### Results for crystals of three elements: effective electron mass, effective hole mass and minimum direct gap

For 9 crystals of three elements, the effective electron mass, effective hole mass and minimum direct gap given here were obtained from calculations with HLE17, performed in VASP. The calculations rest on crystal structures obtained beforehand by relaxation with r2SCAN. The column for mean atomic mass is derived from the composition of each crystal rather than from the calculations.

| crystal | mean atomic mass (u) | electron mass (mₑ) | hole mass (mₑ) | minimum direct gap (eV) |
|---|---|---|---|---|
| Zr2CN4 (P-3m1) | 35.78 | 0.77 | 3.2 | 2.7 |
| Ti2CN4 (P-3m1) | 23.40 | 1.18 | 2.0 | 1.5 |
| Hf2CN4 (P-3m1) | 60.72 | 0.89 | 1.5 | 3.1 |
| ZrSi4C5 (P3m1) | 26.36 | 0.62 | 0.6 | 1.2 |
| TiZnN2 (P3m1) | 35.32 | 2.31 | 0.5 | 1.4 |
| Al4P3N (Amm2) | 26.86 | 0.23 | 0.4 | 0.5 |
| TaGaPt (half-Heusler) | 148.58 | 0.10 | 0.1 | 0.4 |
| TaTlPt (half-Heusler) | 193.47 | 0.56 | 0.1 | 0.4 |
| TaInPt (half-Heusler) | 163.62 | 0.09 | 0.1 | 0.3 |

The values of the effective electron mass span the interval between 0.09 mₑ, found for TaInPt, and 2.31 mₑ, found for TiZnN2. As a rule, though with some deviations, the crystals whose minimum direct gap is larger are also those whose effective electron mass is larger. One deviation concerns Zr2CN4 and TiZnN2. The minimum direct gap is larger for Zr2CN4, at 2.7 eV against 1.4 eV, but the effective electron mass of Zr2CN4, 0.77 mₑ, is smaller than that of TiZnN2, 2.31 mₑ.